# Minimum direct gap, electron affinity and ionisation energy for a set of single layers

The table covers 6 single layers. Each row gives minimum direct gap, electron affinity and ionisation energy as calculated with RPBE+D3, using PySCF. For the structures, I rely on relaxations done with PBE+D3(BJ) before the present calculations.

```
crystal    minimum direct gap (eV)  electron affinity (eV)  ionisation energy (eV)
Bi2Te3                        1.24                   3.565                   4.549
BiSb3Te6                      0.96                   4.103                   4.971
BiSbTe3                       1.07                   4.136                   5.052
BiSbTe2Se                     1.15                   4.213                   5.057
Bi2TeSe2                      1.44                   4.715                   5.908
SnS2                          1.91                   5.349                   6.966
```

The minimum direct gap and the electron affinity mostly go together. A larger minimum direct gap usually comes with a larger electron affinity. Compare Bi2Te3 with BiSbTe3. The minimum direct gap is 1.24 eV for Bi2Te3 and 1.07 eV for BiSbTe3. The electron affinity is 3.565 eV and 4.136 eV. So Bi2Te3 has the larger minimum direct gap and yet the smaller electron affinity.

Averaged over the crystals that contain antimony, 3 in all, the minimum direct gap is 1.06 eV. For the rest it is 1.53 eV. The minimum direct gap is largest for SnS2, at 1.91 eV, and smallest for BiSb3Te6, at 0.96 eV.